The table lists the mean nearest-neighbour distance and surface energy of 10 films that contain tin, all calculated with PET-MAD-S 1.6 in UPET 0.3.1.

```
crystal,crystal structure,film,mean nearest-neighbour distance (Å),surface energy (J/m²)
AgSn2(110),I4/mmm,9.1 Å,2.891,0.47
Sn2Sb2Te4Se(010),Cm,6.1 Å,2.803,0.10
SnSiO4(110),I4_1/amd,9.3 Å,1.715,1.26
MgCuSn(110),half-Heusler,6.6 Å,2.620,1.08
AuSn(10-10),NiAs type,7.6 Å,2.792,0.67
CdSnTeSe(11-20),R3m,8.7 Å,2.716,0.20
Cu2AgAuSn2(100),I4mm,8.2 Å,2.635,0.87
BeSnAs2(110),I-42d,11.9 Å,2.339,0.84
Si3SnC4(11-20),P3m1,4.8 Å,1.847,2.30
CuPtSn2(10-10),P-3m1,14.1 Å,2.639,0.95
```

There is a tendency for the surface energy to be lower in crystals whose mean nearest-neighbour distance is larger. Compare CuPtSn2(10-10) with BeSnAs2(110): a larger mean nearest-neighbour distance for CuPtSn2(10-10) (2.639 Å against 2.339 Å) comes with a higher surface energy (0.95 J/m² against 0.84 J/m²). Si3SnC4(11-20) has the highest surface energy in the table, 2.30 J/m², and Sn2Sb2Te4Se(010) has the lowest, at 0.10 J/m².